## Results for crystals of three elements: heat capacity at 300 K, longitudinal speed of sound and linear thermal expansion coefficient at 300 K

Listed here are heat capacity at 300 K, longitudinal speed of sound and linear thermal expansion coefficient at 300 K for 13 crystals of three elements. The values were obtained from calculations with PBEsol in VASP.

```
crystal           isobaric heat capacity at 300 K (J/(K·mol of atoms))  longitudinal speed of sound (km/s)  linear thermal expansion at 300 K (×10⁻⁶/K)
Ta2NbN3 (P-6m2)                                                  18.57                                7.30                                         4.13
TaInO4 (P2/c)                                                    19.11                                5.80                                         3.90
Al4P3N (P-43m)                                                   19.85                                8.30                                         3.46
Zn4SO3 (P-43m)                                                   21.04                                5.72                                         5.29
Al6As5N (P31m)                                                   21.30                                6.12                                         3.75
MgSiAs2 (I-42d)                                                  22.28                                5.24                                         2.89
Li2ZnGe (F-43m)                                                  22.89                                5.02                                        23.97
AlCuSe2 (I-42d)                                                  23.05                                4.83                                         6.41
AlIn3As4 (P-43m)                                                 23.45                                4.36                                         4.82
MgHgSe2 (R3m)                                                    23.69                                3.43                                         3.33
Ti2AlRu (P4/mmm)                                                 23.70                                6.10                                        10.25
GaIn3As4 (P-43m)                                                 23.76                                4.18                                         5.60
MgHg2Te3 (I-4m2)                                                 24.21                                2.95                                         4.55
```

Al4P3N shows the highest longitudinal speed of sound of the table and MgHg2Te3 the lowest. Crystals with a higher longitudinal speed of sound mostly have a lower heat capacity at 300 K. An exception is seen for Ti2AlRu and Li2ZnGe: Ti2AlRu has the higher longitudinal speed of sound of the two (6.10 km/s against 5.02 km/s), yet its heat capacity at 300 K is higher (23.70 J/(K·mol of atoms) against 22.89 J/(K·mol of atoms)). A further exception is given by Al6As5N and TaInO4: the longitudinal speed of sound of Al6As5N is higher (6.12 km/s against 5.80 km/s), yet its heat capacity at 300 K is higher (21.30 J/(K·mol of atoms) against 19.11 J/(K·mol of atoms)). Among the listed crystals, 3 contain nitrogen. Their mean longitudinal speed of sound is 7.24 km/s, compared with 4.76 km/s for the rest.